# Films with (010) faces that contain molybdenum: surface energy, density of states near the Fermi level and work function

Each of the 13 films with (010) faces that contain molybdenum in the table was calculated with PBEsol in GPAW, and the columns give the surface energy, density of states near the Fermi level and work function that came out.

```
crystal          crystal structure    film  surface energy (J/m²)  DOS within 0.2 eV of the Fermi level (states/eV per atom)  work function (eV)
Mo2C(010)                     Pbcn   6.0 Å                    3.4                                                      0.785                 4.3
Pt2Mo(010)                    Immm   5.9 Å                    3.2                                                      1.365                 4.9
MoSiGe(010)                   Fdd2   4.4 Å                    1.9                                                      0.845                 4.4
TiMo(010)                     Cmmm   6.9 Å                    2.4                                                      1.191                 4.8
TiMoSi2(010)                P2_1/m   8.0 Å                    2.3                                                      0.817                 4.6
TaW2Mo3(010)                  Cmm2   9.0 Å                    3.2                                                      0.827                 4.8
TaNbW2Mo2(010)                Amm2   9.0 Å                    3.1                                                      0.787                 4.7
WMoSi4(010)                   Cmmm  15.7 Å                    2.7                                                      0.321                 4.5
WMo4C5(010)                   Amm2   7.2 Å                    3.8                                                      0.457                 4.3
CrMo(010)                     Cmmm   8.5 Å                    3.1                                                      1.074                 4.7
WMo2C3(010)                     Cm   4.3 Å                    3.9                                                      0.717                 4.4
W2MoSi4Ge2(010)               C2/m   6.9 Å                    2.3                                                      0.715                 4.4
MoP4(010)                     C2/c  11.1 Å                    2.2                                                      0.506                 3.9
```

Most crystals with a larger work function also show a higher density of states near the Fermi level, but this holds as a tendency rather than a rule. An example that breaks the trend is WMoSi4(010), which has a larger work function than Mo2C(010) (4.5 eV and 4.3 eV) but a density of states near the Fermi level that is lower (0.321 states/eV per atom and 0.785 states/eV per atom).